## Defect formation energy and maximum shift of a host atom of point defects in crystals that contain titanium from calculation

The following table reports calculated defect formation energy and maximum shift of a host atom for 13 point defects in crystals that contain titanium, obtained with MACE-MPA-0 in MACE.

| crystal | crystal structure | defect | defect formation energy (eV) | max. shift of a host atom (Å) |
|---|---|---|---|---|
| ZrHfTiGeO8 | I-4 | O vacancy (next to 1 Ti), cell of 23 atoms | 5.1 | 0.227 |
| TiTeS | – | Te vacancy, sheet, cell of 35 atoms | 0.9 | 0.284 |
| TiTaNb2N4 | P3m1 | N vacancy (next to 3 Nb and 3 Ta), cell of 31 atoms | 3.3 | 0.015 |
| TiMoN2 | P-3m1 | H interstitial, +0.5% biaxial strain in the (0001) plane, cell of 37 atoms | 1.4 | 0.111 |
| TiO2 | Pbcn | O vacancy, cell of 23 atoms | 4.9 | 0.284 |
| Ti3CN2 | P-3m1 | N interstitial, cell of 25 atoms | 2.9 | 0.340 |
| TiN | I4/mmm | N vacancy, −4.5% biaxial strain in the (001) plane, cell of 31 atoms | 2.3 | 0.095 |
| Ti2AlN | P6_3/mmc | Ti vacancy, cell of 31 atoms | 3.4 | 0.085 |
| HfTiCrN3 | Imm2 | Hf vacancy, cell of 29 atoms | 3.0 | 0.199 |
| Zr2HfTiO8 | I-4 | Hf-on-Zr antisite (4-fold site), cell of 24 atoms | −0.6 | 0.028 |
| Ti | fcc | Ti interstitial, cell of 37 atoms | 2.3 | 0.404 |
| BaTiO3 | P4mm | O interstitial, −1% biaxial strain in the (001) plane, cell of 31 atoms | 1.6 | 0.749 |
| SrTiO3 | cubic perovskite | Ti vacancy, cell of 34 atoms | 14.3 | 0.176 |

Of all entries, the defect formation energy is highest for the Ti vacancy in SrTiO3, at 14.3 eV, and lowest for the Hf-on-Zr antisite in Zr2HfTiO8, at −0.6 eV. The defect formation energy does not follow the maximum shift of a host atom in any clear way across the table. All defects considered are neutral, with energies given for atoms exchanged with the pure elements.